### Formation energy, band gap and mean nearest-neighbour distance of crystals that contain tellurium

The table below lists the formation energy, band gap and mean nearest-neighbour distance of 9 crystals that contain tellurium, all calculated with TM in VASP.

```
crystal,formation energy (eV/atom),band gap (eV),mean nearest-neighbour distance (Å)
Cd3PbTe4 (Pm-3m),-0.2759,0.0,3.06
Ge3PbTe4 (Pm-3m),-0.0773,0.0,3.04
Zn3PbTe4 (Pm-3m),-0.0958,0.0,2.94
NbTe4 (P4/mcc),-0.4068,0.0,2.88
Hg4TeSe3 (Cmmm),-0.0611,0.0,2.87
Sc2AsTe (R-3m),-1.3821,0.0,2.76
Al2GaCd3Bi3Te3 (Cm),-0.0678,0.0,2.71
GaAgTe2 (I-42d),-0.1756,0.6,2.66
BeCd5Te4Se2 (P3m1),-0.3432,0.5,2.65
```

No other crystal in the table reaches the mean nearest-neighbour distance of Cd3PbTe4, 3.06 Å, and none falls below that of BeCd5Te4Se2, 2.65 Å. Sorting the table by band gap reveals a broad trend: crystals with a larger band gap mostly have a smaller mean nearest-neighbour distance. The rule does not hold for every pair. GaAgTe2 has a larger band gap than BeCd5Te4Se2 (0.6 eV against 0.5 eV), yet a larger mean nearest-neighbour distance (2.66 Å against 2.65 Å).